For 12 crystals that contain silver, the table gives formation energy, volume per atom and density as calculated with AM05 in SIESTA 5.4.2. Mean atomic masses are taken from the formula and are not results of the calculations.

| crystal | mean atomic mass (u) | formation energy (eV/atom) | volume per atom (Å³) | density (g/cm³) |
|---|---|---|---|---|
| Rb3K3Ag2O2 (P-4m2) | 62.1 | -0.559 | 32.4 | 3.2 |
| GaAgTe2 (I-42d) | 108.2 | -0.211 | 30.8 | 5.8 |
| LiAl2AgTe4 (I-4) | 84.9 | -0.458 | 30.4 | 4.6 |
| Ag2SnBr4Cl2 (I4/mmm) | 80.6 | -0.387 | 27.3 | 4.9 |
| ScAgTeS (Pmm2) | 78.1 | -0.907 | 22.6 | 5.7 |
| CaAg5 (P6/mmm) | 96.6 | -0.146 | 20.5 | 7.8 |
| Ag2AuSn (P-6m2) | 132.9 | 0.071 | 19.0 | 11.6 |
| GaInAg9Bi (P3m1) | 113.7 | 0.015 | 18.3 | 10.3 |
| LiCdAg6 (P4/mmm) | 95.8 | -0.087 | 16.8 | 9.5 |
| Al3Ag (I4/mmm) | 47.2 | 0.016 | 16.3 | 4.8 |
| AgMo (P4/nmm) | 101.9 | 0.420 | 16.3 | 10.4 |
| AgMo (Cmmm) | 101.9 | 0.501 | 15.8 | 10.7 |

As a rule, a higher mean atomic mass goes with a higher density in this table. Compare GaAgTe2 with LiCdAg6: GaAgTe2 has the higher mean atomic mass, 108.2 u against 95.8 u, and still its density (5.8 g/cm³) is lower than that of LiCdAg6 (9.5 g/cm³). In GaAgTe2 the atoms are heavier than in LiCdAg6, yet GaAgTe2 is less dense. The larger volume per atom accounts for this: 30.8 Å³ for GaAgTe2 against 16.8 Å³ for LiCdAg6, and density is mean atomic mass over volume per atom. LiAl2AgTe4 and ScAgTeS also go against the tendency. The mean atomic mass of LiAl2AgTe4 is higher, 84.9 u compared with 78.1 u, but the density of LiAl2AgTe4 is lower, 4.6 g/cm³ compared with 5.7 g/cm³. Density equals mean atomic mass divided by volume per atom. The atoms of LiAl2AgTe4 are heavier, but each takes up 30.4 Å³ against 22.6 Å³ in ScAgTeS, which makes LiAl2AgTe4 the less dense of the two. Looking at the density alone, the range runs from 3.2 g/cm³ for Rb3K3Ag2O2 to 11.6 g/cm³ for Ag2AuSn.